### A table of point defects in crystals that contain magnesium with their maximum shift of a host atom and gap between filled and empty levels

The following table collects the maximum shift of a host atom and gap between filled and empty levels for 10 point defects in crystals that contain magnesium. Every entry comes from a calculation with PBE in VASP 6.6.1.

```
crystal     crystal structure                                                                      defect  max. shift of a host atom (Å)  gap between filled and empty levels (eV)
YbMg2Bi2                P-3m1  O interstitial, −1.2% biaxial strain in the (0001) plane, cell of 31 atoms                            0.8                                       0.0
MgAl4CdO8               F-43m                         O vacancy (next to 3 Al and 1 Cd), cell of 27 atoms                            0.6                                       2.0
MgZn5O6                    Cm                                           Zn interstitial, cell of 25 atoms                            0.6                                       0.4
Mg5ZnO6                  C2/m                         O vacancy (next to 5 Mg and 1 Zn), cell of 23 atoms                            0.5                                       2.5
SrMg2As2                P-3m1   Sr interstitial, −3% biaxial strain in the (0001) plane, cell of 31 atoms                            0.3                                       0.0
Mg2Zn2CdO5                R3m                         O vacancy (next to 1 Mg and 3 Zn), cell of 29 atoms                            0.1                                       0.0
MgCr2O4              I4_1/amd                                         Cr-on-Mg antisite, cell of 28 atoms                            0.1                                       0.0
MgZnO2                   P3m1                                         Mg-on-Zn antisite, cell of 36 atoms                            0.0                                       1.9
MgZn2O3                  P3m1                                   O vacancy (site 2 of 6), cell of 35 atoms                            0.0                                       0.0
MgZn3O4                  Pmm2                                         Zn-on-Mg antisite, cell of 32 atoms                            0.0                                       1.0
```

In this set of crystals, knowing the maximum shift of a host atom tells us little about the gap between filled and empty levels.